## A computational survey of band gap and electron affinity in films that contain tellurium

The table gives the band gap and electron affinity of 9 films that contain tellurium, all of which I computed at the LDA level using GPAW. The structures used here had been relaxed beforehand with PBE, a different method.

```
crystal               crystal structure                     film  band gap (eV)  electron affinity (eV)
Te5Se(100)                           C2                    5.8 Å           0.24                    5.47
Hg3TeS2(110)                          –    7 Å, S at the surface           0.33                    5.50
InTe(101)                        I4/mcm                    8.3 Å           0.48                    4.14
Sr3Cd3Ge3Te8Se4(100)                  –  13 Å, Se at the surface           0.67                    4.93
HgTe(110)                             –   7 Å, Te at the surface           0.68                    4.44
Cd3Te2S(100)                      I-4m2                    6.8 Å           1.10                    4.42
YTeF(100)                        P4/nmm                    6.1 Å           1.24                    3.15
ZnBe3TeSe2S(010)                     Cm                    3.8 Å           1.74                    3.75
MgCd2Te2Se(11-20)                  P3m1                    4.5 Å           2.13                    3.78
```

A larger electron affinity mostly goes along with a smaller band gap in this set. An exception: HgTe(110) has a larger electron affinity than InTe(101) (4.44 eV against 4.14 eV), yet its band gap of 0.68 eV is larger than the 0.48 eV of InTe(101). I find another exception in MgCd2Te2Se(11-20) and YTeF(100). With 3.78 eV against 3.15 eV, MgCd2Te2Se(11-20) has the larger electron affinity, but its band gap is larger than that of YTeF(100), at 2.13 eV compared with 1.24 eV.